Results for point defects in crystals that contain hydrogen: gap between filled and empty levels and defect formation energy

Below are gap between filled and empty levels and defect formation energy for 17 point defects in crystals that contain hydrogen. All numbers come from our own r2SCAN calculations in GPAW 26.7.0.

| crystal | crystal structure | defect | gap between filled and empty levels (eV) | defect formation energy (eV) |
|---|---|---|---|---|
| CsCaH3 | cubic perovskite | Ca vacancy, cell of 39 atoms | 0.0 | 7.67 |
| Al5HO8 | P6_3mc | O vacancy (site 3 of 4), cell of 27 atoms | 3.4 | 7.34 |
| H4NF | P6_3mc | F vacancy, cell of 35 atoms | 0.4 | 6.04 |
| ZnH8Br2N4 | C2/m | N-on-Br antisite, cell of 30 atoms | 2.0 | 5.96 |
| CaH2 | Pnma | Ca vacancy, cell of 23 atoms | 2.8 | 4.08 |
| NaHS | P2_1/m | Na vacancy, cell of 35 atoms | 0.0 | 3.64 |
| KPH2SO3 | Cm | O vacancy (next to 1 H), cell of 31 atoms | 5.3 | 3.50 |
| KH | rock salt | K interstitial, cell of 33 atoms | 0.0 | 3.49 |
| CsKHCl | P4mm | Cs vacancy, cell of 31 atoms | 0.0 | 3.24 |
| NaHO | P2_1/m | H vacancy, cell of 23 atoms | 1.4 | 2.66 |
| CsRbH2 | P4/mmm | Rb vacancy, cell of 31 atoms | 0.0 | 2.54 |
| LiHS | Pmc2_1 | S vacancy (site 2 of 2), cell of 23 atoms | 4.1 | 2.47 |
| NaH | rock salt | H vacancy, cell of 53 atoms | 1.3 | 1.31 |
| Sr2H3I | P-3m1 | H vacancy (12-fold site), cell of 23 atoms | 0.2 | 1.06 |
| RbH | rock salt | H vacancy, cell of 31 atoms | 0.8 | 0.99 |
| YH2Cl | P6/mmm | Y interstitial, cell of 33 atoms | 0.0 | 0.99 |
| KCuH3 | I4/mcm | Cu vacancy, cell of 29 atoms | 0.0 | 0.63 |

The defect formation energy and the gap between filled and empty levels vary here without any clear connection. The Ca vacancy in CsCaH3 has the highest defect formation energy in the table, at 7.67 eV, and the Cu vacancy in KCuH3 the lowest, at 0.63 eV. A close match in defect formation energy (3.50 eV for the O vacancy in KPH2SO3, 3.49 eV for the K interstitial in KH) goes with a clear difference in gap between filled and empty levels (5.3 eV against 0.0 eV).